**Calculated net spin moments per atom of crystals of three elements**

Calculations with VASP at the r2SCAN+rVV10 level have now been completed for 17 crystals of three elements, and the table gives their net spin moments per atom. Relaxation of the structures had been done with PBEsol before this step. Mean atomic masses were taken from the formulas, not from the calculations.

```
crystal,mean atomic mass (u),net moment per atom (μB)
Fe2CoNi (P4/mmm),57.33,1.973
FeCoNi (I4mm),57.82,1.757
Fe2Co3Ni3 (P-4m2),58.07,1.600
Fe2CoNi5 (P4/mmm),58.01,1.392
Fe2CoPd5 (P4/mmm),87.84,1.297
Co2Ni2Pt (R-3m),86.07,1.087
CoNiPt (P3m1),104.24,0.986
NaCrS2 (R-3m),34.78,0.750
Fe3CoB4 (Imm2),33.71,0.593
Ga3FeO6 (R3),36.10,0.500
CrMoC2 (R-3m),42.99,0.460
Hf5Co4Ni (P4/mmm),118.69,0.345
NiCuPt (half-Heusler),105.77,0.322
MnSnO3 (R-3),44.33,0.000
NiHO2 (Cmcm),22.92,0.000
CsMnSb (P4/nmm),103.20,0.000
MnCuO2 (P-1),37.62,0.000
```

As far as this table goes, knowing the net spin moment per atom says little about the mean atomic mass. For the rest of the table the mean net spin moment per atom is 0.254 μB, whereas the 9 crystals that contain cobalt average 1.226 μB.